Calculated maximum shift of a host atom and defect formation energy of point defects in crystals that contain gallium

The table below gives the maximum shift of a host atom and defect formation energy of 10 point defects in crystals that contain gallium, which I calculated with PET-OMat-S in UPET 0.3.1.

| crystal | crystal structure | defect | max. shift of a host atom (Å) | defect formation energy (eV) |
|---|---|---|---|---|
| GaInP2 | P3m1 | Ga-on-In antisite (site 3 of 3), cell of 36 atoms | 0.146 | −0.474 |
| Li2Ga | Cmcm | Ga-on-Li antisite (8-fold site), cell of 36 atoms | 0.088 | −0.333 |
| SrGa2Au2 | P4/nmm | Ga vacancy (5-fold site), cell of 29 atoms | 0.271 | 0.799 |
| AlGaIn2Sb4 | P-4m2 | Sb-on-Ga antisite, cell of 32 atoms | 0.228 | 1.229 |
| GaInSbAs | P3m1 | Sb-on-Ga antisite, cell of 36 atoms | 0.255 | 1.448 |
| Ga6SbAs2P3 | P3m1 | Ga-on-P antisite (site 2 of 3), cell of 36 atoms | 0.062 | 1.790 |
| GaIn5As5P | P3m1 | As vacancy (site 3 of 5), cell of 35 atoms | 0.265 | 2.027 |
| GaIn2Sb3 | P3m1 | In vacancy (site 1 of 2), cell of 23 atoms | 0.414 | 2.041 |
| Ga3Pt2 | P-3m1 | Ga interstitial, cell of 31 atoms | 0.320 | 2.241 |
| GaIn5N6 | P3m1 | In interstitial, cell of 37 atoms | 1.536 | 3.848 |

At the top end of maximum shift of a host atom is the In interstitial in GaIn5N6 with 1.536 Å. At the bottom end is the Ga-on-P antisite in Ga6SbAs2P3 with 0.062 Å. Crystals with a higher defect formation energy mostly have a larger maximum shift of a host atom as well. The Ga-on-P antisite in Ga6SbAs2P3 goes against this. Its defect formation energy is higher than that of the Ga vacancy in SrGa2Au2 (1.790 eV against 0.799 eV), yet its maximum shift of a host atom is smaller (0.062 Å against 0.271 Å).